Crystals of two elements: density, volume per atom and minimum direct gap

We calculate the density, volume per atom and minimum direct gap of 7 crystals of two elements with PBEsol, running Quantum ESPRESSO, and collect the results in this table. Unlike the other columns, the mean atomic mass follows from the formula rather than from the calculations.

<table>
<tr><th>crystal</th><th>density (g/cm³)</th><th>mean atomic mass (u)</th><th>volume per atom (Å³)</th><th>minimum direct gap (eV)</th></tr>
<tr><td>FeAs2 (Pnnm)</td><td>7.7</td><td>68.6</td><td>14.762</td><td>0.48</td></tr>
<tr><td>OsSi (P2_13)</td><td>13.6</td><td>109.2</td><td>13.327</td><td>0.56</td></tr>
<tr><td>PbI2 (rutile)</td><td>5.7</td><td>153.7</td><td>44.871</td><td>2.11</td></tr>
<tr><td>MgTe (wurtzite)</td><td>3.8</td><td>76.0</td><td>33.379</td><td>2.39</td></tr>
<tr><td>AgI (rock salt)</td><td>7.3</td><td>117.4</td><td>26.788</td><td>2.47</td></tr>
<tr><td>SrO (CsCl type)</td><td>5.9</td><td>51.8</td><td>14.610</td><td>2.76</td></tr>
<tr><td>MgO (CsCl type)</td><td>3.7</td><td>20.2</td><td>9.134</td><td>3.51</td></tr>
</table>

The table's highest density belongs to OsSi (13.6 g/cm³), its lowest to MgO (3.7 g/cm³). A higher density generally goes with a smaller minimum direct gap in this table. The tendency does not hold for AgI and PbI2. Although AgI has a higher density (7.3 g/cm³, against 5.7 g/cm³ for PbI2), its minimum direct gap of 2.47 eV is larger than the 2.11 eV of PbI2.